I ran r2SCAN calculations in VASP for 7 point defects in crystals that contain ruthenium, and the table gives their density of states near the Fermi level, distance to the site's neighbours and change in volume per atom.

| crystal | crystal structure | defect | DOS within 0.4 eV of the Fermi level (states/eV per atom) | mean distance to neighbours (Å) | change in volume (%) |
|---|---|---|---|---|---|
| Ru2B3 | P6_3/mmc | 16.7% Ga | 0.3 | 2.223 | 10.03 |
| Al2PtRu | Heusler | Cu-doped, cell of 32 atoms | 0.3 | 2.557 | -0.46 |
| LaAl2Ru2B | P4/mmm | 25% C | 0.4 | 2.045 | -0.75 |
| Ru7B3 | P6_3mc | 16.7% C | 0.8 | 2.114 | -0.03 |
| RhRu7 | P-6m2 | 3.57% Mn | 0.9 | 2.683 | -0.03 |
| PtRu3 | Pmm2 | 25% Zn | 1.0 | 2.697 | -0.67 |
| RhRu | P-3m1 | 25% Pt | 1.2 | 2.753 | 1.55 |

The mean density of states near the Fermi level is 0.5 states/eV per atom for the 3 crystals that contain boron and 0.8 states/eV per atom for all other crystals in the table. Crystals with a larger distance to the site's neighbours mostly have a higher density of states near the Fermi level as well. An exception to this is Cu-doped Al2PtRu. Its distance to the site's neighbours (2.557 Å) is larger than that of Ru7B3 with 16.7% C (2.114 Å), yet its density of states near the Fermi level (0.3 states/eV per atom) is lower than the 0.8 states/eV per atom of Ru7B3 with 16.7% C.